# Crystals that contain copper: bulk modulus, heat capacity at 300 K and Young's modulus

This log entry collects the bulk modulus, heat capacity at 300 K and Young's modulus of 10 crystals that contain copper, calculated at the PBEsol level in VASP.

| crystal | structure | bulk modulus (GPa) | isobaric heat capacity at 300 K (J/(K·mol of atoms)) | Young's modulus (GPa) |
|---|---|---|---|---|
| GaInCu2Te4 | I-4 | 53.15 | 24 | 61 |
| CuInS2 | R-3m | 64.88 | 23 | 36 |
| YScCu2 | Heusler | 85.70 | 25 | 88 |
| Al3Cu | R-3m | 97.39 | 24 | 103 |
| LiCu2Ge | Heusler | 104.61 | 24 | 120 |
| LaCu2Si2 | Fmmm | 118.75 | 23 | 186 |
| YIn2Cu3O6 | C2/m | 129.46 | 20 | 92 |
| In2Cu3RhO6 | C2/m | 147.93 | 20 | 107 |
| GaCuO2 | R-3m | 166.78 | 20 | 164 |
| CuPd3 | Cu3Au type | 195.01 | 25 | 166 |

The highest bulk modulus in the table belongs to CuPd3 (195.01 GPa), the lowest bulk modulus to GaInCu2Te4 (53.15 GPa). There is a general tendency for a higher bulk modulus to come with a higher Young's modulus.

Compared with LiCu2Ge, YIn2Cu3O6 has a higher bulk modulus, 129.46 GPa against 104.61 GPa, and nevertheless a lower Young's modulus, 92 GPa against 120 GPa. Averaged over the 3 crystals that contain oxygen, the bulk modulus is 148.06 GPa. The remaining crystals average 102.78 GPa.